# Results for crystals of two elements: densities

Below: densities for 12 crystals of two elements, as calculated with r2SCAN in GPAW. The column for mean atomic mass came from the chemical formula alone, not from any calculation.

\begin{tabular}{lrr}
\hline
crystal & density (g/cm³) & mean atomic mass (u) \\
\hline
AlF3 (R-3c) & 3.2 & 21.0 \\
Sc2Ga (P6\_3/mmc) & 4.3 & 53.2 \\
HfGa2 (P6/mmm) & 10.2 & 106.0 \\
Li3Al2 (R-3m) & 1.5 & 15.0 \\
GeP2 (Pa-3) & 4.2 & 44.9 \\
TlO (I4/mmm) & 9.1 & 110.2 \\
Si3Ge (Cmcm) & 3.1 & 39.2 \\
TiMo (C2/m) & 7.4 & 71.9 \\
NaO (P4/mmm) & 3.1 & 19.5 \\
IrBi2 (P2\_1/c) & 13.5 & 203.4 \\
In4Au (Ccce) & 8.8 & 131.2 \\
MoN (NiAs type) & 9.2 & 55.0 \\
\hline
\end{tabular}

The density was highest for IrBi2 (13.5 g/cm³) and lowest for Li3Al2 (1.5 g/cm³). In most cases, a crystal with a higher density also showed a higher mean atomic mass. One case ran the other way: HfGa2, with the higher density (10.2 g/cm³ against 8.8 g/cm³ for In4Au), had a mean atomic mass of 106.0 u, lower than the 131.2 u of In4Au. Why In4Au was less dense than HfGa2 despite heavier atoms: each atom took up more room (24.698 Å³ against 17.336 Å³). With density equal to mean atomic mass over volume per atom, this was the full explanation.